Using the unnamed code with r2SCAN, band gap and mean nearest-neighbour distance were computed for 16 sheets that contain antimony, and these values make up the table below.

```
crystal        band gap (eV)  mean nearest-neighbour distance (Å)
BiSbTe3                0.982                                3.062
In2Sb4Te9              0.297                                2.981
Ge3BiSb5Te12           0.914                                2.979
YSbTe2Se               1.390                                2.940
Bi5SbTe3Se6            0.909                                2.907
InSbTe2Se              0.470                                2.901
Bi2Sb4Te5Se4           0.796                                2.895
ScGeSbTe4              0.191                                2.893
GaGeSbTe4              0.000                                2.865
Bi2Sb2Te3Se2S          0.879                                2.854
Bi2Sb4TeSe8            0.819                                2.835
Bi2Sb2Te2SeS3          1.349                                2.721
ScBiSb2S6              1.395                                2.563
Bi3SbBr4O4             2.114                                2.553
BiSbBr2O2              2.137                                2.529
Sb2Se2O                0.000                                2.500
```

If only the 10 crystals that contain bismuth are taken, the mean band gap is 1.229 eV. Without them it is 0.391 eV. Plotted against each other, band gap and mean nearest-neighbour distance would show no clear trend in this table.